Listed below are 12 films that contain hydrogen together with their ionisation energy, minimum direct gap and surface energy. Each value is the result of a PBEsol calculation performed in Quantum ESPRESSO.

```
crystal        crystal structure    film  ionisation energy (eV)  minimum direct gap (eV)  surface energy (J/m²)
InHO2(100)                Pmn2_1   6.6 Å                   6.755                     1.86                   1.17
LaH3(110)                  Fm-3m   9.7 Å                   2.305                     0.60                   0.91
Li4HN(001)                I4_1/a   9.8 Å                   2.446                     1.23                   0.88
AlH3(11-20)                 R-3c   6.6 Å                   6.176                     2.66                   0.73
BaH2(010)                   Pnma   6.2 Å                   3.571                     2.64                   0.53
BaPbH6(11-20)               R-3m   3.6 Å                   4.451                     1.54                   0.30
Mg3H2Cl4(100)             I4/mmm   3.6 Å                   7.375                     4.28                   0.29
Cs3HF2(001)                 Immm  12.8 Å                   3.162                     3.18                   0.26
KHF2(100)                 I4/mcm  14.0 Å                   8.298                     6.89                   0.24
KHS(010)                  P2_1/m   4.9 Å                   5.024                     3.23                   0.22
AgHF2(11-20)                R-3m   7.4 Å                   6.027                     1.86                   0.19
NaBH4(001)              P4_2/nmc   8.7 Å                   6.725                     5.79                   0.16
```

A higher surface energy mostly goes together with a smaller minimum direct gap in this table. One departure from the trend concerns Mg3H2Cl4(100) and AgHF2(11-20). With a surface energy of 0.29 J/m², Mg3H2Cl4(100) lies above AgHF2(11-20) at 0.19 J/m², but its minimum direct gap, 4.28 eV, is larger than that of AgHF2(11-20), 1.86 eV. Among the crystals in the table, 3 contain fluorine. Their mean surface energy is 0.23 J/m², while that of the rest is 0.58 J/m².